Calculations with SevenNet-l3i5 in SevenNet yield the elastic constant C13 and elastic constant C11 of the 6 crystals of four elements in the table.

```
crystal      structure  C13 (GPa)  C11 (GPa)
YAlGa2N4           R3m     108.89     281.47
Nb3Co3Si2Ge        P-6     187.56     275.98
NbAlWC           P-6m2     135.36     242.33
ScGaIn2O6        P-6m2      99.29     232.01
HfZnIn2O6          R-3      77.04     230.44
Pb3TeSeS          P3m1      34.83      70.44
```

Crystals with a higher elastic constant C13 tend to have a higher elastic constant C11 as well. An exception is Nb3Co3Si2Ge: its elastic constant C13 is higher than that of YAlGa2N4 (187.56 GPa against 108.89 GPa), yet its elastic constant C11 is lower (275.98 GPa against 281.47 GPa). No crystal in the table exceeds the elastic constant C11 of YAlGa2N4 (281.47 GPa), and none falls below that of Pb3TeSeS (70.44 GPa).